## Crystals with the antifluorite structure compared by lattice parameter a, band gap and density

Collected here are 10 crystals with the antifluorite structure together with their lattice parameter a, band gap and density, as calculated in CP2K with PBE+D3. Only the mean atomic mass is not a calculated result. It is obtained from the formula.

| crystal | a (Å) | band gap (eV) | mean atomic mass (u) | density (g/cm³) |
|---|---|---|---|---|
| Li2O | 4.57 | 5.3 | 10 | 2.08 |
| Li2S | 5.61 | 3.7 | 15 | 1.73 |
| Na2O | 5.51 | 2.0 | 21 | 2.46 |
| Li2Se | 5.89 | 3.2 | 31 | 3.02 |
| Li2Te | 6.42 | 2.8 | 47 | 3.56 |
| Ca2As | 6.95 | 0.0 | 52 | 3.07 |
| Ag2O | 5.72 | 0.0 | 77 | 8.23 |
| Al2Au | 5.98 | 0.0 | 84 | 7.80 |
| Zn2Au | 6.02 | 0.0 | 109 | 10.00 |
| Ga2Au | 6.11 | 0.0 | 112 | 9.81 |

Among these crystals, Li2O has the smallest lattice parameter a, 4.57 Å, and Ca2As the largest, 6.95 Å. On the whole, the lattice parameter a is larger where the mean atomic mass is higher, although the rule is not strict. One exception is Al2Au, which has a higher mean atomic mass than Li2Te (84 u against 47 u) but a smaller lattice parameter a (5.98 Å against 6.42 Å). Among the crystals, 3 contain oxygen. Their lattice parameter a averages 5.27 Å, while that of the others averages 6.14 Å. The series Li2O 4.57 Å, Li2S 5.61 Å, Li2Se 5.89 Å, Li2Te 6.42 Å changes only one element, each time for the next one down the group, and the lattice parameter a grows with every step.